Single layers: band gap, electron affinity, mean nearest-neighbour distance and ionisation energy

Table of band gap, electron affinity, mean nearest-neighbour distance and ionisation energy for 10 single layers. The calculations were done in SIESTA with LDA.

| crystal | band gap (eV) | electron affinity (eV) | mean nearest-neighbour distance (Å) | ionisation energy (eV) |
|---|---|---|---|---|
| GeTe | 0.670 | 3.61 | 2.722 | 4.3 |
| Tl2S | 1.194 | 3.69 | 2.861 | 4.9 |
| AlN | 3.299 | 2.46 | 1.791 | 5.8 |
| VReS4 | 1.368 | 4.49 | 2.328 | 5.9 |
| AlBN2 | 4.032 | 1.85 | 1.533 | 5.9 |
| SnSe2 | 0.717 | 5.47 | 2.716 | 6.2 |
| Hf2TiS6 | 0.411 | 5.80 | 2.451 | 6.2 |
| Hf2SnS6 | 0.875 | 5.73 | 2.496 | 6.6 |
| SnS2 | 1.389 | 5.41 | 2.574 | 6.8 |
| SnO2 | 2.668 | 5.98 | 2.107 | 8.6 |

The ionisation energy runs from 4.3 eV for GeTe up to 8.6 eV for SnO2. On the whole, crystals with a larger electron affinity also have a higher ionisation energy, though not every pair follows this.

Tl2S and AlBN2 don't fit this. The electron affinity of Tl2S is larger (3.69 eV vs. 1.85 eV), but its ionisation energy of 4.9 eV is lower than the 5.9 eV of AlBN2. Mean ionisation energy: 7.0 eV for the 4 crystals that contain tin, 5.5 eV for all others.